**Gap between filled and empty levels, outward shift of the neighbours and maximum shift of a host atom computed for tellurium vacancies in crystals that contain tellurium**

Calculated quantities: gap between filled and empty levels, outward shift of the neighbours and maximum shift of a host atom. Set: 12 tellurium vacancies in crystals that contain tellurium. Method: LDA. Program: CP2K 2026.2.

| crystal | crystal structure | defect | gap between filled and empty levels (eV) | mean outward shift of neighbours (Å) | max. shift of a host atom (Å) |
|---|---|---|---|---|---|
| As2Te3 | C2/m | Te vacancy (site 2 of 3), cell of 29 atoms | 0.00 | 0.20 | 0.8 |
| AgInTe2 | P-4m2 | Te vacancy, cell of 31 atoms | 0.15 | 0.00 | 0.7 |
| GeSb2Te2Se2 | R3m | Te vacancy (next to 3 Ge and 3 Sb), cell of 27 atoms | 0.10 | -0.06 | 0.2 |
| Ge2Sb2Te5 | P-3m1 | Te vacancy (next to 6 Ge), cell of 35 atoms | 0.00 | -0.06 | 0.2 |
| Bi3SbTe6 | – | Te vacancy (site 1 of 6), sheet, cell of 19 atoms | 0.48 | -0.07 | 0.2 |
| MoTe2 | – | Te vacancy, sheet, cell of 35 atoms | 0.85 | -0.09 | 0.2 |
| GeBi3SbTe7 | P3m1 | Te vacancy (site 3 of 7), cell of 35 atoms | 0.20 | -0.12 | 0.3 |
| ScGe2SbTe5 | P3m1 | Te vacancy (next to 3 Sb), cell of 35 atoms | 0.00 | -0.14 | 0.1 |
| Ga2Tl2Te3Se | Fmm2 | Te vacancy (site 2 of 2), cell of 31 atoms | 0.12 | -0.18 | 0.4 |
| Al2TeSe | – | Te vacancy, sheet, cell of 35 atoms | 1.12 | -0.39 | 0.5 |
| Cd3HgTe2Se2 | P3m1 | Te vacancy (next to 1 Cd and 3 Hg), cell of 31 atoms | 0.00 | -0.40 | 0.8 |
| Cd5Te2SeS2 | R3m | Te vacancy (site 1 of 2), cell of 29 atoms | 0.15 | -0.45 | 0.7 |

Outward shift of the neighbours and gap between filled and empty levels do not follow each other in any evident way here. Outward shift of the neighbours ranges from -0.45 Å for the Te vacancy in Cd5Te2SeS2 to 0.20 Å for the Te vacancy in As2Te3.